**Transverse speed of sound and bulk modulus of crystals that contain mercury**

The table below gives the transverse speed of sound and bulk modulus for 11 crystals that contain mercury, all of them calculated with PET-OMat-S+D3(BJ) in UPET.

| crystal | structure | transverse speed of sound (km/s) | bulk modulus (GPa) |
|---|---|---|---|
| ZnBeCdHgS4 | Cm | 2.1 | 66.8 |
| ZnHgS2 | P3m1 | 1.9 | 62.2 |
| MgZn3Hg2Se6 | P31m | 1.8 | 53.7 |
| Mn3HgSeS3 | Pm | 1.7 | 57.0 |
| Cu2HgSiTe4 | Aem2 | 1.7 | 54.2 |
| Mg2Hg2Se3S | Fmm2 | 1.6 | 50.5 |
| CdHg5S6 | P31m | 1.5 | 56.0 |
| Cd4HgTe3Se2 | Imm2 | 1.4 | 42.6 |
| Mg2Cd2HgTe5 | C2 | 1.4 | 37.9 |
| HgCdTe2 | P3m1 | 1.4 | 40.4 |
| MnHgTe2 | Cm | 1.3 | 40.2 |

The calculated transverse speed of sound is lowest for MnHgTe2, with 1.3 km/s, and highest for ZnBeCdHgS4, with 2.1 km/s. As a rule, though not without exception, a crystal with a higher transverse speed of sound also has a higher bulk modulus here.

The trend breaks down for MgZn3Hg2Se6 relative to CdHg5S6. Its transverse speed of sound is higher, at 1.8 km/s against 1.5 km/s, but its bulk modulus is lower, at 53.7 GPa against 56.0 GPa. The 3 crystals that contain zinc have a mean transverse speed of sound of 1.9 km/s, compared with 1.5 km/s for the remaining ones.